### Band gap and effective electron mass results for crystals that contain zirconium

The table below lists the band gap and effective electron mass of 8 crystals that contain zirconium, calculated with LDA+U in SIESTA. The structures were not relaxed in these runs. They had been relaxed earlier with r2SCAN.

```
crystal           structure  band gap (eV)  electron mass (mₑ)
BaZrO3                 I4/m            3.4               2.598
ZrTiPb2O6              Amm2            2.7               0.346
ZrHfO4                   Pc            3.7               1.841
ZrTiPb2O6              Pmm2            2.3               0.317
MgZrO3                 P4mm            2.3               0.439
PbZrO3     cubic perovskite            2.2               0.268
ZrSi2GeO8               P-1            2.4               0.582
MgZr2O5                Cmcm            4.2               1.451
```

The effective electron mass was largest for BaZrO3 (2.598 mₑ) and smallest for PbZrO3 (0.268 mₑ). Crystals with a larger band gap generally had a larger effective electron mass as well. MgZr2O5 and BaZrO3 went against this trend. MgZr2O5 had the larger band gap of the two (4.2 eV against 3.4 eV), yet its effective electron mass was smaller: 1.451 mₑ against 2.598 mₑ. Averaged over the 3 crystals that contain lead, the effective electron mass was 0.310 mₑ. For the rest it was 1.382 mₑ.

The results said nothing about whether all of these crystals could be made. Several were purely hypothetical.